## Young's modulus, Poisson's ratio and bulk modulus across crystals of space group Pmmm that contain germanium

For 6 crystals of space group Pmmm that contain germanium I calculated the Young's modulus, Poisson's ratio and bulk modulus with PET-OMAD-S, using UPET, and collected the results below.

```
crystal,Young's modulus (GPa),Poisson's ratio,bulk modulus (GPa)
V2SiGe,191,0.3107,169.83
TiNbSiGe,140,0.3388,145.22
Ti3NbSi2Ge2,118,0.3537,134.42
Hf2SiGe,109,0.3555,124.06
ZrTiSiGe,99,0.3626,120.05
Ti3VSi2Ge2,86,0.3915,132.75
```

The order by Poisson's ratio is the order by Young's modulus turned upside down. Of all the crystals here, V2SiGe has the lowest Poisson's ratio, 0.3107, and Ti3VSi2Ge2 the highest, 0.3915.

Not all of these crystals are necessarily makeable, and these calculations can't settle that. Some exist only on paper.